Here we look at 9 point defects in crystals that contain oxygen. For each one, the table gives the maximum gap near the Fermi level and maximum atomic spin moment as calculated with HSE06 using the unnamed plane-wave code. Before these calculations, the crystal structures had been relaxed with r2SCAN.

| crystal | crystal structure | defect | max. gap near the Fermi level (eV) | max. spin moment of an atom (μB) |
|---|---|---|---|---|
| CuPb2TeO6 | I4/m | F-doped, cell of 50 atoms | 1.90 | 0.8 |
| Ba2CaMoO6 | I4/m | O vacancy (6-fold site), cell of 29 atoms | 2.17 | 0.5 |
| Ta3VO10 | Amm2 | Hf-doped, cell of 42 atoms | 2.20 | 0.3 |
| KNbO3 | P4mm | K vacancy, cell of 29 atoms | 2.31 | 0.2 |
| MgTa2O6 | P4_2/mnm | Ru-doped, cell of 36 atoms | 2.51 | 1.9 |
| MgZn5O6 | Cm | Cu-doped, cell of 36 atoms | 2.74 | 0.8 |
| MgSiO3 | Cmcm | 25% Bi | 3.11 | 0.4 |
| MgO2 | Pa-3 | Br-doped, cell of 48 atoms | 3.18 | 0.6 |
| BaWO4 | I4_1/a | Cs-doped, cell of 24 atoms | 5.58 | 0.2 |

Among these crystals, Cs-doped BaWO4 has the largest maximum gap near the Fermi level (5.58 eV). The smallest value, 1.90 eV, is found for F-doped CuPb2TeO6. In this set of crystals, the maximum atomic spin moment does not tell us much about the maximum gap near the Fermi level. The two show no clear connection.